**Table: elastic constant C13, density and elastic constant C12 of crystals that contain phosphorus**

We calculated elastic constant C13, density and elastic constant C12 for 6 crystals that contain phosphorus. The method was PBEsol and the program was GPAW. The results are collected in the table below.

| crystal | C13 (GPa) | density (g/cm³) | C12 (GPa) |
|---|---|---|---|
| ZnBeGeSnP4 (I-4) | 57.5 | 4.1 | 57 |
| InCuSn2P4 (I-4) | 57.8 | 4.9 | 58 |
| In4SbP3 (I-42m) | 47.9 | 5.1 | 48 |
| In2AsP (I-42d) | 49.4 | 5.2 | 49 |
| MgCd2AsP (P3m1) | 35.3 | 5.7 | 54 |
| TaP (WC type) | 172.0 | 11.3 | 127 |

The density does not follow the elastic constant C12 in any obvious way. Neither one rises or falls with the other across the table. TaP has the highest density in the table, 11.3 g/cm³. At the other end, ZnBeGeSnP4 has the lowest density, 4.1 g/cm³.